This table gives calculated values of the mean nearest-neighbour distance and effective electron mass for 10 crystals that contain selenium, obtained with r2SCAN in VASP 6.6.1. The mean atomic mass is not a calculated result. It follows directly from the chemical formula.

| crystal | mean nearest-neighbour distance (Å) | mean atomic mass (u) | electron mass (mₑ) |
|---|---|---|---|
| WSeO6 (P4mm) | 1.7100 | 45 | 0.753 |
| Rb2ZnSeSO6 (R-3m) | 1.9157 | 40 | 0.603 |
| MnSeO4 (Cmcm) | 1.7274 | 33 | 0.476 |
| CaCu2GeSe2S2 (C2) | 2.3450 | 58 | 0.224 |
| Mg5TeSe4 (I-4m2) | 2.6006 | 57 | 0.224 |
| CdPbSeS (R3m) | 2.8484 | 108 | 0.221 |
| Mg2ZnCd2Se2S3 (Cm) | 2.4537 | 59 | 0.197 |
| Zn3SeS2 (Cm) | 2.3540 | 57 | 0.178 |
| In5CuSe4S4 (Cmm2) | 2.4620 | 77 | 0.147 |
| InAgSeS (I2_12_12_1) | 2.5318 | 83 | 0.097 |

Crystals with a larger effective electron mass tend to have a lower mean atomic mass. Compare WSeO6 (effective electron mass 0.753 mₑ, mean atomic mass 45 u) with MnSeO4 (effective electron mass 0.476 mₑ, mean atomic mass 33 u). The effective electron mass is larger for WSeO6, but the mean atomic mass is higher, contrary to the tendency. The mean effective electron mass is 0.611 mₑ for the 3 crystals that contain oxygen and 0.184 mₑ for all others. The effective electron mass ranges from 0.097 mₑ for InAgSeS to 0.753 mₑ for WSeO6.